**Minimum direct gap, electron affinity and ionisation energy of films with (100) faces that contain oxygen, calculated values**

Calculated minimum direct gap, electron affinity and ionisation energy of 6 films with (100) faces that contain oxygen are collected in the table. All values were obtained with PBEsol in SIESTA.

```
crystal        crystal structure                    film  minimum direct gap (eV)  electron affinity (eV)  ionisation energy (eV)
BaSrO4(100)               Pmn2_1                   7.6 Å                      2.7                     0.5                     3.0
ZrO2(100)               P4_2/nmc                   5.4 Å                      2.5                     2.0                     4.5
Nb2SeCO2(100)               P2_1                   5.4 Å                      1.1                     4.2                     5.2
TiSiO4(100)                 Cmmm                   6.3 Å                      3.4                     4.7                     7.9
SnSiO4(100)               Pmn2_1                   7.4 Å                      0.4                     5.9                     6.4
GeSnO4(100)                    –  10 Å, O at the surface                      0.5                     7.3                     7.8
```

Where the ionisation energy is higher, the electron affinity is usually larger too. Compared with SnSiO4(100), TiSiO4(100) has a higher ionisation energy (7.9 eV against 6.4 eV) but a smaller electron affinity (4.7 eV against 5.9 eV), contrary to the trend. The electron affinity spans from 0.5 eV for BaSrO4(100) to 7.3 eV for GeSnO4(100).